This table covers 8 crystals of two elements. For each, it gives the volume per atom, density of states near the Fermi level, band gap and Fermi velocity. We calculated them with PBE+D3 in Quantum ESPRESSO 7.5.

\begin{tabular}{lrrrrr}
\hline
crystal & structure & volume per atom (Å³) & DOS within 0.2 eV of the Fermi level (states/eV per atom) & band gap (eV) & mean Fermi velocity (×10⁵ m/s) \\
\hline
LuSi2 & P6/mmm & 17.7 & 0.6 & 0.0 & 6.9 \\
HgTe & rock salt & 27.8 & 0.6 & 0.0 & 8.3 \\
BiI2 & I4/mmm & 35.3 & 0.6 & 0.0 & 5.0 \\
InBi & rock salt & 30.9 & 0.7 & 0.0 & 10.6 \\
AgBi2 & P6/mmm & 27.9 & 0.4 & 0.0 & 9.3 \\
LiAl3 & Cu3Au type & 15.8 & 0.3 & 0.0 & 12.0 \\
LiAl & WC type & 15.3 & 0.3 & 0.0 & 9.4 \\
SbI2 & I4/mmm & 33.9 & 0.6 & 0.0 & 5.2 \\
\hline
\end{tabular}

The volume per atom ranges from 15.3 Å³ for LiAl to 35.3 Å³ for BiI2. There is a trend between the density of states near the Fermi level and the volume per atom. Crystals with a higher density of states near the Fermi level mostly show a larger volume per atom. LuSi2 and AgBi2 break the pattern. The density of states near the Fermi level is 0.6 states/eV per atom for LuSi2 and 0.4 states/eV per atom for AgBi2. The volume per atom is 17.7 Å³ for LuSi2 and 27.9 Å³ for AgBi2, so that of LuSi2 is smaller. InBi and BiI2 also break the trend. InBi has the higher density of states near the Fermi level, 0.7 states/eV per atom compared with 0.6 states/eV per atom. But its volume per atom, 30.9 Å³, is smaller than the 35.3 Å³ of BiI2. We can split the table in two. The 3 crystals that contain bismuth average 31.4 Å³ in volume per atom. The others average 22.1 Å³.